# Crystals that contain nickel: density, volume per atom, bulk modulus and longitudinal speed of sound

The following table gives density, volume per atom, bulk modulus and longitudinal speed of sound for 13 crystals that contain nickel. The values were obtained from MEAM calculations performed with LAMMPS.

```
crystal           density (g/cm³)  volume per atom (Å³)  bulk modulus (GPa)  longitudinal speed of sound (km/s)
Ni5Pd2 (C2/m)                9.82                12.225               187.8                                5.36
Fe7Ni2 (P-31m)               8.04                11.668               174.1                                5.48
Ni3Pd (Cmmm)                 9.65                12.150               186.8                                5.48
FeCo7Ni8 (Fmmm)              8.79                11.079               205.1                                6.12
NiPd (WC type)              10.38                13.212               185.5                                5.14
FeCoNi (I4mm)                8.47                11.340               193.3                                5.82
MnCo2Ni5 (Cmmm)              8.70                11.126               189.4                                5.87
CrNi3 (P-6m2)                8.45                11.207               181.6                                5.75
Ni5Pd (C2/m)                 9.46                11.697               187.4                                5.57
Mn3Co2Ni7 (P2/m)             8.52                11.271               180.2                                5.72
Fe2Co3Ni3 (Pmmm)             8.56                11.270               206.1                                6.18
MnFe2Ni5 (Cmmm)              8.37                11.413               178.2                                5.70
CoNi4 (I4/m)                 8.89                10.977               194.1                                5.98
```

Of all entries, the longitudinal speed of sound is highest for Fe2Co3Ni3, at 6.18 km/s, and lowest for NiPd, at 5.14 km/s. The table shows longitudinal speed of sound and volume per atom moving in opposite directions: where the longitudinal speed of sound is higher, the volume per atom is mostly smaller. Fe2Co3Ni3 and MnCo2Ni5 run against this tendency. The longitudinal speed of sound of Fe2Co3Ni3 is higher (6.18 km/s against 5.87 km/s), yet its volume per atom is larger (11.270 Å³ against 11.126 Å³). The 4 crystals that contain palladium have a mean longitudinal speed of sound of 5.39 km/s, compared with 5.85 km/s for the rest.